# Band gaps of crystals of four elements

For 10 crystals of four elements, band gaps were computed at the HSE06+D4 level with the unnamed plane-wave code, as listed below. Structures were relaxed beforehand with PBE. The column of mean atomic mass was taken from the formulas, not computed.

```
crystal     structure  mean atomic mass (u)  band gap (eV)
MgZn3Cd2O6       P31m                 45.10            2.2
MgAlInO4          R3m                 32.87            4.1
Ca2Mg4AsN3         Cm                 29.43            0.7
BeAlGaO4       P2_1/m                 24.24            5.1
ZnHg2SeS2        P3m1                101.61            0.4
GaCuSiO4           Cc                 32.19            1.7
Cs2InCuI6       Fm-3m                120.56            0.0
Mg2Zn3CdO6       P31m                 37.76            2.8
AlCuSeS           R3m                 50.39            1.2
Be2AlGa3O8         Pm                 27.30            4.7
```

Crystals with a higher mean atomic mass mostly have a smaller band gap. Compare MgZn3Cd2O6 with Ca2Mg4AsN3: mean atomic mass 45.10 u and 29.43 u, band gap 2.2 eV and 0.7 eV. Here the higher mean atomic mass comes with the larger band gap. For the remaining entries the mean band gap is 0.6 eV, against 3.4 eV for the 6 that contain oxygen. Of all entries, BeAlGaO4 reaches the largest band gap (5.1 eV), while Cs2InCuI6 has the smallest (0.0 eV).